Using GPAW with r2SCAN, we calculated the ionisation energy, surface energy and band gap of 14 films with (0001) faces. The table summarizes the values.

| crystal | crystal structure | film | ionisation energy (eV) | surface energy (J/m²) | band gap (eV) |
|---|---|---|---|---|---|
| Si3N4(0001) | P6_3/m | 4.4 Å | 5.98 | 3.2 | 1.71 |
| SiO2(0001) | P3_221 | 5.5 Å | 8.59 | 2.5 | 4.32 |
| Ge3N4(0001) | P6_3/m | 4.6 Å | 6.32 | 2.4 | 0.71 |
| HfC(0001) | P6_3/mmc | 4.6 Å | 3.90 | 1.7 | 1.19 |
| In2O3(0001) | R-3c | 9.8 Å | 6.54 | 1.3 | 1.92 |
| ScInO3(0001) | R-3 | 9.6 Å | 6.54 | 1.3 | 3.48 |
| MgSiO3(0001) | R-3 | 4.6 Å | 4.61 | 1.3 | 3.76 |
| LuOF(0001) | R-3m | 6.2 Å | 6.74 | 1.2 | 4.99 |
| Sn3N4(0001) | P6_3/m | 3.4 Å | 6.28 | 1.0 | 1.55 |
| Sr3CrN3(0001) | P6_3/m | 5.2 Å | 2.28 | 0.7 | 0.50 |
| Zr2HfS6(0001) | P-3m1 | 8.7 Å | 5.69 | 0.7 | 0.97 |
| GeO2(0001) | P3_221 | 11.4 Å | 8.70 | 0.7 | 4.32 |
| Na3Sb(0001) | P6_3/mmc | 19.1 Å | 2.89 | 0.3 | 1.01 |
| Na3Bi(0001) | P6_3/mmc | 4.8 Å | 2.78 | 0.3 | 0.57 |

The band gap and the ionisation energy mostly move in the same direction. A crystal with a larger band gap usually also has a higher ionisation energy. Comparing MgSiO3(0001) with Ge3N4(0001) shows an exception. The band gap of MgSiO3(0001) is larger (3.76 eV against 0.71 eV), while its ionisation energy is lower (4.61 eV against 6.32 eV).

Of the crystals in the table, GeO2(0001) has the highest ionisation energy, at 8.70 eV, and Sr3CrN3(0001) has the lowest, at 2.28 eV. The 6 crystals that contain oxygen have a mean ionisation energy of 6.95 eV. For the others, the mean is 4.52 eV.